The band gaps below were calculated for 10 crystals that contain oxygen with RPBE, using GPAW. Structures were relaxed beforehand with PBEsol. Mean atomic masses are fixed by the formulas and need no calculation.

```
crystal     structure  mean atomic mass (u)  band gap (eV)
NaLaTaRuO6      F-43m                 53.99           0.00
ZrHfGeO6         P3m1                 48.70           2.24
AlGa2InO6          Cm                 37.72           2.34
GaInO3            R3c                 46.51           1.84
CdSnO3            R3c                 55.82           0.79
Si3GeO8            P3                 23.74           4.86
In2GeSnO7          Cm                 48.45           1.89
BaNaZrBiO6      F-43m                 55.65           1.59
AgBiO3            R-3                 72.97           0.00
ScAlBi2O6       P-6m2                 58.59           1.33
```

The 3 entries that contain germanium average 3.00 eV in band gap, against 1.13 eV for all other entries. As mean atomic mass rises, band gap mostly falls. ScAlBi2O6 and NaLaTaRuO6 break the pattern. The mean atomic mass of ScAlBi2O6 is higher (58.59 u against 53.99 u), but its band gap is larger (1.33 eV against 0.00 eV).